# Computed substitution energy and change in volume per atom across point defects in crystals that contain oxygen

For 11 point defects in crystals that contain oxygen, the substitution energy and change in volume per atom shown below come from calculations with PET-OMat-S, run in UPET 0.3.1.

```
crystal,crystal structure,defect,substitution energy (eV),change in volume (%)
Sc2Ge2O7,C2/m,"B-doped, cell of 33 atoms",0.6,-3.873
Mg4SiGeO8,P3m1,"Sb-doped, cell of 28 atoms",5.2,6.344
Sr3SiO,Pnma,"As-doped, cell of 40 atoms",-1.5,0.094
Al3In2CuO8,Cm,"Hg-doped, cell of 28 atoms",2.8,0.597
SrTi2PbO6,I4mm,"Ag-doped, cell of 40 atoms",2.7,1.286
SiGe2SnO8,Imm2,"Sb-doped, cell of 36 atoms",1.5,1.795
Ba2NaOsO6,Fm-3m,"Zr-doped, cell of 40 atoms",-1.1,1.707
ZrHfO4,P-4m2,"Ti-doped, cell of 24 atoms",1.5,-2.547
Be2Al3GaO8,Pm,"Si-doped, cell of 42 atoms",1.5,-0.722
HfO2,P4_2/nmc,"Nb-doped, cell of 24 atoms",3.9,-0.707
Zr3HfO8,Pmm2,"Nb-doped, cell of 24 atoms",3.5,-0.967
```

Looking at change in volume per atom alone, Sb-doped Mg4SiGeO8 leads with 6.344 %, and B-doped Sc2Ge2O7 trails with -3.873 %. Whatever connection there may be between substitution energy and change in volume per atom, it does not show up in these numbers. All defects here are neutral, and their energies refer to atoms exchanged with the pure elements.